This table collects the calculated band gap, mean nearest-neighbour distance and surface energy of 13 films that contain lead. All values come from r2SCAN calculations carried out in the unnamed code.

```
crystal            crystal structure    film  band gap (eV)  mean nearest-neighbour distance (Å)  surface energy (J/m²)
MoPb2(0001)                   P6_222  15.1 Å            0.0                                2.873                  0.613
ThPb(11-20)                     R-3m   8.7 Å            0.0                                3.348                  0.921
Si9Pb(11-20)                     R3m   5.9 Å            0.2                                2.327                  1.135
PbTe(11-20)                NiAs type  11.2 Å            0.2                                3.161                  0.374
Cd4PbS5(010)                    C2/m   5.8 Å            0.2                                2.662                  0.805
Ba2SnPbO6(100)                  I4/m  11.8 Å            0.6                                2.165                  1.093
CdPbAsP(010)                      Cc   8.6 Å            0.7                                2.588                  0.527
Pb2TeSe(001)                    C2/m  21.8 Å            0.8                                3.050                  0.333
CdPb4Te5(110)                   I4/m   7.1 Å            1.2                                2.944                  0.259
SnPbTeS(11-20)                   R3m   4.4 Å            1.5                                2.725                  0.153
RbPb2AsBr2(11-20)              P-6m2   4.3 Å            1.6                                2.964                  0.224
Pb3O4(100)                      Pbam  13.6 Å            1.6                                2.219                  0.319
Ti3Pb2O8(110)                   C2/m  10.6 Å            2.8                                1.938                  0.604
```

Taking the 3 crystals that contain oxygen separately gives a mean band gap of 1.7 eV, while the remaining crystals average 0.6 eV. There is a general tendency for a larger band gap to be accompanied by a lower surface energy. Ti3Pb2O8(110) is an exception: its band gap is larger than that of CdPb4Te5(110) (2.8 eV against 1.2 eV), yet its surface energy is higher (0.604 J/m² against 0.259 J/m²).